This entry records band gap and volume per atom for 13 crystals that contain oxygen. None of the values are measured: each comes from an r2SCAN calculation in GPAW.

\begin{tabular}{lrrr}
\hline
crystal & structure & band gap (eV) & volume per atom (Å³) \\
\hline
CaCo2O4 & spinel & 1.69 & 10.7 \\
V2O & C222 & 0.00 & 11.1 \\
CrPbO3 & cubic perovskite & 0.00 & 11.4 \\
SrTiO3 & Amm2 & 2.30 & 12.0 \\
HfO2 & rutile & 4.54 & 12.6 \\
CaZrTiPbO6 & I-4 & 2.90 & 12.6 \\
Ba2TiRuO6 & P4/mmm & 0.00 & 12.9 \\
YTaO4 & Cmmm & 3.22 & 13.2 \\
Y3NbO7 & Cmmm & 3.22 & 13.4 \\
CaMoPb2O6 & Fm-3m & 2.08 & 14.2 \\
Pt2SeO & P4/mmm & 0.00 & 15.3 \\
Mo2As2O & R-3m & 0.00 & 20.0 \\
Ca3SiO & Imma & 0.35 & 20.9 \\
\hline
\end{tabular}

In this table there is no clear relation between volume per atom and band gap.